# Crystals that contain oxygen: elastic constant C12 and band gap

PBEsol calculations performed in VASP 6.6.1 provide the elastic constant C12 and band gap of the 11 crystals that contain oxygen collected here.

| crystal | C12 (GPa) | band gap (eV) |
|---|---|---|
| Mg2Pt3O8 (R-3m) | 103 | 1.7 |
| LaNbO3 (cubic perovskite) | 118 | 0.0 |
| LuBi2ClO4 (P4/mmm) | 102 | 1.1 |
| La2ZnO4 (I4/mmm) | 85 | 0.4 |
| V2O3 (R-3m) | 196 | 0.0 |
| In2O3 (R-3m) | 134 | 0.7 |
| SmO (rock salt) | 52 | 0.0 |
| KLaZr2O6 (P4/mmm) | 69 | 3.0 |
| Li7VO6 (R3) | 77 | 1.8 |
| Y3InO (Pm-3m) | 54 | 0.0 |
| Ti2O3 (P-3m1) | 106 | 0.0 |

V2O3 and SmO mark the two ends of the elastic constant C12 range, at 196 GPa and 52 GPa respectively. The elastic constant C12 shows no systematic dependence on the band gap for these crystals.